Table of minimum direct gap and mean nearest-neighbour distance for crystals that contain aluminium

This table collects calculated minimum direct gap and mean nearest-neighbour distance for 9 crystals that contain aluminium, obtained with r2SCAN in VASP.

| crystal | structure | minimum direct gap (eV) | mean nearest-neighbour distance (Å) |
|---|---|---|---|
| Sc3AlGaN5 | I4mm | 0.7 | 2.127 |
| ScAlO3 | cubic perovskite | 2.7 | 1.955 |
| Al3In2As4P | Cm | 1.6 | 2.455 |
| CdAl2O4 | spinel | 3.4 | 1.965 |
| CaTiAl2O6 | P4/mmm | 1.0 | 1.946 |
| AlGaIn2O6 | R3 | 3.0 | 1.974 |
| CaAlAsO | P6_3mc | 3.0 | 2.078 |
| LaYAl2O6 | P4/mmm | 4.1 | 2.010 |
| Mg2AlCuS4 | I-42m | 2.6 | 2.316 |

The largest minimum direct gap in the table belongs to LaYAl2O6 (4.1 eV), the smallest to Sc3AlGaN5 (0.7 eV). The minimum direct gap does not follow the mean nearest-neighbour distance in any clear way here. The minimum direct gap of CdAl2O4 is 3.4 eV and that of CaTiAl2O6 is 1.0 eV, although their mean nearest-neighbour distance is nearly the same: 1.965 Å against 1.946 Å.